Density and mean nearest-neighbour distance across crystals of the WC type

What follows is a table of 10 crystals of the WC type. The density and mean nearest-neighbour distance in it were calculated at the HSE06 level with the unnamed plane-wave code. Unlike the other columns, the mean atomic mass is simply worked out from the formula.

| crystal | density (g/cm³) | mean nearest-neighbour distance (Å) | mean atomic mass (u) |
|---|---|---|---|
| MoAs | 9.0 | 2.531 | 85.4 |
| LuTe | 9.0 | 3.056 | 151.3 |
| VN | 6.5 | 2.036 | 32.5 |
| MoC | 8.9 | 2.178 | 54.0 |
| HfSe | 11.1 | 2.712 | 128.7 |
| TiC | 4.7 | 2.200 | 29.9 |
| NbAs | 8.1 | 2.612 | 83.9 |
| MoN | 9.3 | 2.162 | 55.0 |
| TiSe | 6.3 | 2.578 | 63.4 |
| HfTe | 10.9 | 2.889 | 153.0 |

There is a general tendency for the mean atomic mass to be higher when the density is higher, but it is a tendency, not a strict rule. MoC and TiSe go against the trend. The density is higher for MoC (8.9 g/cm³ versus 6.3 g/cm³), but the mean atomic mass of MoC (54.0 u) is lower than that of TiSe (63.4 u). Although TiSe has the heavier atoms, it is less dense than MoC, because its volume per atom is 16.7 Å³ compared with 10.1 Å³. Density is mass over volume, and here the volume wins. We see the same kind of exception with MoN and NbAs. Although the density of MoN is higher (9.3 g/cm³ against 8.1 g/cm³), its mean atomic mass is lower: 55.0 u for MoN versus 83.9 u for NbAs. Why is NbAs less dense than MoN when its atoms are heavier? Each atom takes up more space, 17.2 Å³ against 9.8 Å³, and that more than makes up for the extra mass. Compare LuTe and MoC. Their density is almost equal, 9.0 g/cm³ and 8.9 g/cm³, while the mean atomic mass is 151.3 u for LuTe and 54.0 u for MoC.